# Calculated minimum direct gap, volume per atom and density for crystals of space group R-3c

Below are the minimum direct gap, volume per atom and density for 9 crystals of space group R-3c, calculated with PBE as implemented in CP2K.

```
crystal    minimum direct gap (eV)  volume per atom (Å³)  density (g/cm³)
YAlO3                        5.113                 10.35              5.3
Y2O3                         4.635                 14.76              5.1
Sc2O3                        4.210                 11.88              3.9
Sr3MgPtO6                    2.632                 14.17              6.2
Sr3CdPtO6                    2.103                 14.88              6.8
Ca4PdO6                      1.739                 13.18              4.2
Cs6I4O                       1.685                 53.77              3.7
YAlS3                        1.423                 19.66              3.6
YAlSe3                       0.694                 23.23              5.0
```

- There is a general tendency for the volume per atom to be smaller where the minimum direct gap is larger, with some exceptions.
- This does not hold for Y2O3 and Ca4PdO6: the minimum direct gap of Y2O3 is larger (4.635 eV compared with 1.739 eV), but its volume per atom is larger, 14.76 Å³ against 13.18 Å³.
- Of all the entries, YAlO3 shows the largest minimum direct gap (5.113 eV) and YAlSe3 the smallest (0.694 eV).